## Calculated minimum direct gaps for crystals of two elements

The table holds calculated minimum direct gaps. It covers 13 crystals of two elements. The calculations used revPBE in GPAW. A relaxation with PBE preceded these calculations. Unlike the other columns, the mean atomic mass follows from the formula.

<table>
<tr><th>crystal</th><th>structure</th><th>mean atomic mass (u)</th><th>minimum direct gap (eV)</th></tr>
<tr><td>WO3</td><td>P4/nmm</td><td>58.0</td><td>0.61</td></tr>
<tr><td>Ga3Fe</td><td>P4_2/mnm</td><td>66.3</td><td>0.67</td></tr>
<tr><td>RhF3</td><td>R-3c</td><td>40.0</td><td>0.92</td></tr>
<tr><td>SnC7</td><td>P-43m</td><td>25.3</td><td>1.49</td></tr>
<tr><td>GeO2</td><td>Pbcn</td><td>34.9</td><td>1.54</td></tr>
<tr><td>Ga2O3</td><td>C2/m</td><td>37.5</td><td>2.07</td></tr>
<tr><td>GeC</td><td>wurtzite</td><td>42.3</td><td>2.84</td></tr>
<tr><td>SiC7</td><td>P-43m</td><td>14.0</td><td>2.99</td></tr>
<tr><td>Sc2O3</td><td>P-3m1</td><td>27.6</td><td>3.90</td></tr>
<tr><td>ZrO2</td><td>P4_2/nmc</td><td>41.1</td><td>4.16</td></tr>
<tr><td>HfO2</td><td>P2_1/c</td><td>70.2</td><td>4.17</td></tr>
<tr><td>Y2O3</td><td>P-3m1</td><td>45.2</td><td>4.53</td></tr>
<tr><td>SiO2</td><td>C222_1</td><td>20.0</td><td>6.34</td></tr>
</table>

The minimum direct gap is largest for SiO2, 6.34 eV, and smallest for WO3, 0.61 eV. In this table the minimum direct gap and the mean atomic mass show no clear relation.